I calculated the minimum direct gaps of 12 crystals with the cubic perovskite structure that contain fluorine with PBE, using FLEUR MaX-R8.1, and collected the results in the table below. All structures come from an earlier relaxation with PBEsol, and I used them as they were. Unlike the other columns, the mean atomic mass needs no calculation beyond the formula.

| crystal | minimum direct gap (eV) | mean atomic mass (u) |
|---|---|---|
| CsSnF3 | 1.44 | 61.72 |
| TlSnF3 | 1.58 | 76.02 |
| MgAgF3 | 2.73 | 37.83 |
| CsHgF3 | 2.77 | 78.10 |
| CsCdF3 | 4.60 | 60.46 |
| RbZnF3 | 5.33 | 41.57 |
| NaZnF3 | 5.48 | 29.07 |
| LiZnF3 | 5.54 | 25.86 |
| KZnF3 | 5.70 | 32.29 |
| LiMgF3 | 6.46 | 17.65 |
| NaMgF3 | 6.58 | 20.86 |
| CsMgF3 | 7.05 | 42.84 |

- On the whole, a higher mean atomic mass goes with a smaller minimum direct gap in this table.
- This does not hold for CsMgF3 and NaZnF3: CsMgF3 has the higher mean atomic mass of the two, 42.84 u against 29.07 u, and still the larger minimum direct gap, 7.05 eV against 5.48 eV.
- I see the same kind of exception for CsHgF3 and CsSnF3. With 78.10 u, CsHgF3 has a higher mean atomic mass than CsSnF3 with 61.72 u, but its minimum direct gap of 2.77 eV is larger than the 1.44 eV of CsSnF3.
- In this table CsMgF3 reaches the largest minimum direct gap, 7.05 eV, while CsSnF3 has the smallest minimum direct gap, 1.44 eV.